### The mean nearest-neighbour distance and formation energy of crystals of space group P-3m1 that contain selenium

This section turns to 11 crystals of space group P-3m1 that contain selenium, whose mean nearest-neighbour distance and formation energy were computed with LDA as implemented in SIESTA and are listed in the table that follows.

| crystal | mean nearest-neighbour distance (Å) | formation energy (eV/atom) |
|---|---|---|
| GeBi2Sb2Se7 | 2.8425 | -0.329 |
| Pb2Bi2Se5 | 2.9554 | -0.482 |
| Zn2Ga2Se5 | 2.5469 | -0.464 |
| GaTlTeSe | 2.6460 | -0.209 |
| GaCuTeSe | 2.4152 | 0.024 |
| Bi2SbSe3 | 3.0093 | -0.178 |
| P3Se2S | 2.5912 | 0.163 |
| Ge3SeS2 | 2.6982 | -0.377 |
| Sc2Pb2Se5 | 2.7823 | -1.180 |
| Sc2SeS2 | 2.4250 | -1.638 |
| Pt2TeSe3 | 2.5727 | -0.295 |

For the crystals considered here, knowing the mean nearest-neighbour distance says little about the formation energy, as no consistent relation between them can be seen.